Distance to the site's neighbours and maximum gap near the Fermi level of chlorine-doped crystals

Listed below are 8 chlorine-doped crystals. Their distance to the site's neighbours and maximum gap near the Fermi level were calculated in VASP 6.6.1 with PBEsol.

```
crystal,crystal structure,defect,mean distance to neighbours (Å),max. gap near the Fermi level (eV)
SiS2,–,"Cl-doped, sheet, cell of 36 atoms",2.2647,1.460
AlInCdO4,R3m,"Cl-doped, cell of 28 atoms",2.4152,0.808
SnS2,I4_1/amd,"Cl-doped, cell of 24 atoms",2.7621,0.991
Cd3HgTe4,P-43m,"Cl-doped, cell of 32 atoms",2.9472,0.236
BAs,zinc blende,"Cl-doped, cell of 54 atoms",2.3056,0.295
Zn6SeS5,P3m1,"Cl-doped, cell of 48 atoms",2.5121,1.469
SbAsO4,–,"Cl-doped, sheet, cell of 24 atoms",2.4468,1.548
TiO2,P6_222,"Cl-doped, cell of 27 atoms",2.3613,3.373
```

Maximum gap near the Fermi level and distance to the site's neighbours show no clear relation in this table. Cl-doped TiO2 tops the table in maximum gap near the Fermi level with 3.373 eV, and Cl-doped Cd3HgTe4 comes last with 0.236 eV. Averaged over the 3 crystals that contain oxygen, maximum gap near the Fermi level is 1.910 eV. The remaining crystals average 0.890 eV.